**Table of mean nearest-neighbour distance and formation energy, crystals that contain germanium**

Calculation setup: PBEsol, code GPAW. The table gives mean nearest-neighbour distance and formation energy for 13 crystals that contain germanium. The mean atomic mass is not a calculated result. It follows directly from the formula.

```
crystal              mean nearest-neighbour distance (Å)  mean atomic mass (u)  formation energy (eV/atom)
YNbGe2O8 (I-4)                                     1.851                 37.92                       -2.43
Cu2GeSe3 (Imm2)                                    2.378                 72.77                       -0.23
SiGeO4 (P-42_1m)                                   1.801                 27.45                       -2.23
Mg2GeSnO6 (R3)                                     1.958                 33.59                       -2.16
Si3GeO8 (P312)                                     1.636                 23.74                       -2.46
W4Si5Ge3 (Cm)                                      2.609                 91.14                       -0.27
Ca2Cd6SiGe (P4mm)                                  2.760                 85.53                       -0.18
Zn2CdGeSn2O8 (C2/m)                                2.056                 48.66                       -1.38
GeBi2Te2Se2 (Imm2)                                 2.776                129.10                       -0.13
CoNi3SiGe3 (Pm)                                    2.305                 60.12                       -0.43
Ge2SnSe3 (Cm)                                      2.684                 83.48                       -0.30
SiGe4Sn (I-4m2)                                    2.480                 72.89                        0.05
Ru6SiGe2 (P-6)                                     2.406                 86.64                       -0.08
```

- Crystals with a larger mean nearest-neighbour distance tend to have a higher mean atomic mass as well, though not without exceptions.
- Compare Ca2Cd6SiGe with W4Si5Ge3: mean nearest-neighbour distance 2.760 Å against 2.609 Å, so Ca2Cd6SiGe has the larger mean nearest-neighbour distance. Its mean atomic mass, 85.53 u, is still lower than the 91.14 u of W4Si5Ge3.
- Another case of this kind concerns Ge2SnSe3 and Ru6SiGe2. Of the two, Ge2SnSe3 has the larger mean nearest-neighbour distance, 2.684 Å as opposed to 2.406 Å, whereas its mean atomic mass is lower: 83.48 u against 86.64 u for Ru6SiGe2.
- The largest mean nearest-neighbour distance in the table belongs to GeBi2Te2Se2 (2.776 Å), the smallest to Si3GeO8 (1.636 Å).